Crystals of space group P4/mmm that contain copper and their elastic constant C44 and bulk modulus

For 13 crystals of space group P4/mmm that contain copper, elastic constant C44 and bulk modulus were calculated with VASP at the PBEsol level, and the results are collected below. The column of mean atomic masses follows from each formula and needs no calculation.

| crystal | mean atomic mass (u) | C44 (GPa) | bulk modulus (GPa) |
|---|---|---|---|
| CuRu3 | 92 | 189.54 | 280.0 |
| TaCu | 122 | 112.66 | 195.6 |
| Al3Cu2Ru | 52 | 108.28 | 155.5 |
| Hf2AlCu | 112 | 78.73 | 127.5 |
| CuAgPt2 | 140 | 69.34 | 205.4 |
| MgCu3O4 | 35 | 65.59 | 191.1 |
| Al3Cu | 36 | 46.12 | 98.3 |
| InCuAg2 | 99 | 42.88 | 111.2 |
| Ga2Cu | 68 | 36.40 | 82.6 |
| RbCu4S3 | 54 | 24.44 | 52.1 |
| NbCu2Pt | 104 | 21.23 | 193.9 |
| Cu2AgN | 62 | 12.22 | 114.9 |
| CuAgCl2 | 61 | 5.92 | 63.7 |

The highest elastic constant C44 in the table belongs to CuRu3, at 189.54 GPa, and the lowest to CuAgCl2, at 5.92 GPa. In general, the bulk modulus is higher where the elastic constant C44 is higher, with some exceptions. For Al3Cu and NbCu2Pt, things go the other way: Al3Cu leads in elastic constant C44 with 46.12 GPa against 21.23 GPa, but its bulk modulus is lower, at 98.3 GPa compared with 193.9 GPa.